**Results for crystals that contain sulfur: density and mean nearest-neighbour distance**

The 18 crystals that contain sulfur in the table below were calculated with r2SCAN+D3(BJ)+SOC in the unnamed code, and for each we give the density and mean nearest-neighbour distance.

| crystal | structure | density (g/cm³) | mean nearest-neighbour distance (Å) |
|---|---|---|---|
| WMoS4 | P-3m1 | 6.300 | 2.402 |
| In4TeSeS2 | P3m1 | 5.158 | 2.636 |
| Nb5W3Se8S8 | P1 | 6.480 | 2.462 |
| ScSiS3 | P-31m | 2.649 | 2.234 |
| Cu3SbS4 | I-42m | 4.813 | 2.292 |
| ZnS | zinc blende | 4.198 | 2.322 |
| WS2 | R3m | 7.646 | 2.404 |
| AlTlCu2SeS3 | P1 | 5.374 | 2.322 |
| CdCu2SnSe2S2 | Fmm2 | 5.374 | 2.373 |
| Cu2HgGeS4 | I-42m | 5.626 | 2.292 |
| Bi2SO2 | Pnnm | 8.993 | 2.358 |
| Mg4Se3S | R3m | 3.047 | 2.512 |
| Ga4TeSeS2 | P3m1 | 4.682 | 2.428 |
| AlInCu2SeS3 | P1 | 4.566 | 2.311 |
| CdCu2SnSe3S | Cm | 5.600 | 2.381 |
| WSeS | C2/m | 8.449 | 2.442 |
| Al4TeSeS2 | P3m1 | 3.178 | 2.435 |
| CdCu2SnS4 | I-42m | 4.847 | 2.342 |

The density ranges from 2.649 g/cm³ for ScSiS3 to 8.993 g/cm³ for Bi2SO2. Comparing the mean nearest-neighbour distance with the density, no clear trend emerges across these crystals. Splitting the table, we find a mean density of 7.219 g/cm³ for the 4 crystals that contain tungsten and of 4.865 g/cm³ for all others. CdCu2SnSe2S2 (2.373 Å) and Bi2SO2 (2.358 Å) match closely in mean nearest-neighbour distance. Their density, however, is 5.374 g/cm³ and 8.993 g/cm³, respectively.